This entry collects density of states near the Fermi level, Fermi velocity, elastic constant C11 and Young's modulus of 15 crystals that contain copper. We calculated everything with PBE, using SIESTA 5.4.2.

```
crystal	structure	DOS within 0.2 eV of the Fermi level (states/eV per atom)	mean Fermi velocity (×10⁵ m/s)	C11 (GPa)	Young's modulus (GPa)
Al3Cu	P-3m1	0.3	10.1	136.36	94.9
CuPbO2	P4/mmm	0.4	4.1	214.39	125.7
Al2Cu	antifluorite	0.3	11.4	160.71	140.4
TaCu	WC type	0.6	4.8	258.55	147.8
CuIr	WC type	1.2	3.0	424.27	226.1
NiCu2Sn	F-43m	0.4	8.2	138.11	72.3
ZrAlCu2	Heusler	0.3	7.0	167.93	130.2
ScCu	CsCl type	0.7	4.9	143.08	119.1
ZrCdCu2	Heusler	0.4	5.4	167.55	149.2
ZnCuO2	R3m	0.7	2.3	200.02	72.2
SrCuO2	P4/mmm	0.2	6.4	237.71	165.4
CdCu2Sn	P-6m2	0.5	9.6	82.11	36.3
ZnCuSe2	R3m	0.6	4.0	81.56	44.8
HfCuN2	P3m1	0.9	2.5	318.54	173.8
CdCuO2	P-4m2	0.3	4.5	244.94	97.0
```

Of all crystals in the table, CuIr has the highest elastic constant C11 (424.27 GPa) and ZnCuSe2 the lowest elastic constant C11 (81.56 GPa). There is a general tendency for a higher Young's modulus to come with a higher elastic constant C11. Compare ZrCdCu2 with CdCuO2: Young's modulus is 149.2 GPa and 97.0 GPa, elastic constant C11 is 167.55 GPa and 244.94 GPa. So ZrCdCu2 has the higher Young's modulus but the lower elastic constant C11.